Crystals of space group P-43m that contain tellurium: computed formation energy and lattice parameter a

Below you will find formation energy and lattice parameter a of 7 crystals of space group P-43m that contain tellurium. The numbers come from PET-OMat-S calculations run in UPET 0.3.1.

```
crystal    formation energy (eV/atom)  a (Å)
Mg3HgTe4                      −0.6946   6.55
Y4Sb2Te3                      −0.7694   7.18
Hg4Te3Se                      −0.1639   6.57
Mg4TeSe3                      −1.1439   6.13
MgHg3Te4                      −0.3303   6.62
Na3CaYTe4                     −1.0293   7.05
Na2Cd3Te4                     −0.5829   6.84
```

There is no obvious pattern connecting formation energy with lattice parameter a in the table. Crystals that contain magnesium (3 of them) average 6.43 Å in lattice parameter a, compared with 6.91 Å for the remainder. For lattice parameter a, the range runs from 6.13 Å for Mg4TeSe3 up to 7.18 Å for Y4Sb2Te3.